# Crystals of four elements: maximum zone-centre phonon frequency without LO shift, formation energy, volume per atom and density

This table covers 14 crystals of four elements. It shows maximum zone-centre phonon frequency without LO shift, formation energy, volume per atom and density. Each value is a SevenNet-0 result from SevenNet 0.13.0.

\begin{tabular}{lrrrr}
\hline
crystal & max. phonon at Γ, no LO shift (cm⁻¹) & formation energy (eV/atom) & volume per atom (Å³) & density (g/cm³) \\
\hline
Sr2TiNbSe6 (P4/mmm) & 192 & -1.206 & 26.59 & 4.93 \\
CeWPb2S6 (P4/mmm) & 402 & -0.570 & 26.20 & 5.90 \\
LiGaSeS (I2\_12\_12\_1) & 295 & -0.967 & 22.27 & 3.50 \\
HfSi2SnS8 (Pmmm) & 437 & -0.481 & 21.01 & 4.02 \\
Ca2FeMoSi2 (P-4m2) & 366 & -0.415 & 20.60 & 3.87 \\
BaTiSO2 (Pm) & 750 & -2.600 & 18.33 & 4.52 \\
CoAu2Pd3Sn2 (Pmm2) & 154 & -0.214 & 16.92 & 12.38 \\
ZrSnPb2O6 (I4mm) & 746 & -1.957 & 14.63 & 8.18 \\
ZrNbPb2O6 (Pmm2) & 588 & -2.194 & 14.59 & 7.91 \\
ScAgGe2O6 (R-3) & 567 & -1.817 & 14.18 & 4.61 \\
K2TaNbO6 (P4/mmm) & 829 & -2.586 & 13.23 & 5.62 \\
CeZnCuO4 (I4mm) & 488 & -1.870 & 12.44 & 6.35 \\
Sc2GaBiO6 (Cm) & 615 & -2.482 & 12.21 & 6.32 \\
La2Al3BiO9 (Cmmm) & 733 & -2.907 & 10.97 & 7.18 \\
\hline
\end{tabular}

There is a tendency here. Crystals with a higher formation energy mostly show a lower maximum zone-centre phonon frequency without LO shift. Take HfSi2SnS8 and Sr2TiNbSe6. HfSi2SnS8 has the higher formation energy, −0.481 eV/atom against −1.206 eV/atom. But its maximum zone-centre phonon frequency without LO shift is higher, 437 cm⁻¹ against 192 cm⁻¹.

At the top of the range is K2TaNbO6, with the highest maximum zone-centre phonon frequency without LO shift: 829 cm⁻¹. At the bottom is CoAu2Pd3Sn2, with 154 cm⁻¹. A mean maximum zone-centre phonon frequency without LO shift of 664 cm⁻¹ holds for the 8 crystals that contain oxygen. The remaining crystals average 308 cm⁻¹.

Whether each crystal can be made is a separate question. Calculations like these leave it open. Some of the crystals exist only on paper.